Computed minimum optical phonon frequency, maximum zone-centre phonon frequency without LO shift and volume per atom for crystals that contain magnesium

The table below lists the minimum optical phonon frequency, maximum zone-centre phonon frequency without LO shift and volume per atom of 17 crystals that contain magnesium. All values were calculated with MACE-MPA-0 in MACE.

| crystal | min. optical phonon at Γ (cm⁻¹) | max. phonon at Γ, no LO shift (cm⁻¹) | volume per atom (Å³) |
|---|---|---|---|
| Mg2AsI (R3m) | 50.8 | 328.15 | 32.2 |
| MgSnPbTe3 (P3m1) | 41.6 | 199.03 | 31.7 |
| CaYMg4 (F-43m) | 102.0 | 289.95 | 27.1 |
| MgCdSeS (P3m1) | 59.0 | 277.84 | 26.7 |
| Mg4InSb (R-3m) | 47.6 | 213.36 | 26.4 |
| Mg2SeS (P-4m2) | 102.4 | 295.99 | 25.2 |
| Lu2MgAl (Heusler) | 75.9 | 193.01 | 23.6 |
| Mg4CdHgAs4 (Pm) | 28.6 | 234.62 | 22.4 |
| Mg3Zn2Se5 (C2/m) | 32.4 | 249.21 | 20.2 |
| Ba2MgO3 (P-3m1) | -98.7 | 436.84 | 17.5 |
| MgZn3Cd3O7 (Cm) | 50.4 | 513.37 | 14.1 |
| Mg3CdO4 (P-4m2) | 85.3 | 578.58 | 13.3 |
| CaMgZnN2 (P2/c) | 93.5 | 518.65 | 12.9 |
| Mg2HfSnO6 (I4/m) | -276.3 | 883.27 | 12.3 |
| MgCu7O8 (Pm) | 41.0 | 533.54 | 11.7 |
| MgTiCu2O4 (C2/m) | 41.7 | 698.98 | 11.7 |
| Mg3ZnSi2O8 (R-3m) | 119.0 | 773.99 | 9.9 |

Crystals with a larger volume per atom generally had a lower maximum zone-centre phonon frequency without LO shift. This did not hold for Mg2AsI and Lu2MgAl. The volume per atom of Mg2AsI, 32.2 Å³, exceeded that of Lu2MgAl, 23.6 Å³, but the maximum zone-centre phonon frequency without LO shift of Mg2AsI was higher, at 328.15 cm⁻¹ against 193.01 cm⁻¹. The tendency was also broken by CaYMg4, whose volume per atom of 27.1 Å³ was larger than the 22.4 Å³ of Mg4CdHgAs4, even though its maximum zone-centre phonon frequency without LO shift was higher, at 289.95 cm⁻¹ compared with 234.62 cm⁻¹ for Mg4CdHgAs4. For the rest of the table the mean volume per atom was 24.8 Å³, whereas for the 7 crystals that contain oxygen it was 12.9 Å³. Of the crystals in the table, Mg2AsI had the largest volume per atom, at 32.2 Å³, and Mg3ZnSi2O8 the smallest, at 9.9 Å³.

As was conventional, the table reported imaginary phonon frequencies as negative values. A structure with such a frequency was not stable in the form in which it was computed.